For 8 crystals that contain caesium, the minimum direct gap and effective electron mass were calculated with mBJ. The program used was VASP 6.6.1. The table below shows the results. The crystal structures were relaxed beforehand with a different method, PBE. The mean atomic mass in the table is not a result of the calculations. It follows directly from the chemical formula.

| crystal | minimum direct gap (eV) | mean atomic mass (u) | electron mass (mₑ) |
|---|---|---|---|
| CsInTeSe (Fmmm) | 2.34 | 113.6 | 0.51 |
| CsSbH2O4 (P2_1) | 4.97 | 40.1 | 1.03 |
| CsAgF2 (R-3m) | 4.06 | 69.7 | 0.57 |
| Cs2KInF6 (Fm-3m) | 8.32 | 53.4 | 0.86 |
| Cs3KAg2Bi2 (Pm) | 1.44 | 133.9 | 0.26 |
| CsLi6BiO6 (R-3m) | 2.57 | 34.3 | 0.56 |
| CsAsH2O4 (P2_1/m) | 6.35 | 34.2 | 0.84 |
| CsRbCd2F6 (Fm-3m) | 6.28 | 55.7 | 0.55 |

Of all crystals in the table, Cs2KInF6 has the largest minimum direct gap and Cs3KAg2Bi2 the smallest. In general, the minimum direct gap is larger where the effective electron mass is larger, although there are exceptions. The tendency does not hold for CsSbH2O4 and CsAsH2O4. For CsSbH2O4, the effective electron mass is 1.03 mₑ and the minimum direct gap is 4.97 eV. For CsAsH2O4, they are 0.84 mₑ and 6.35 eV. So CsSbH2O4 has the larger effective electron mass but the smaller minimum direct gap. The mean minimum direct gap is 6.22 eV for the 3 crystals that contain fluorine and 3.53 eV for the crystals that do not.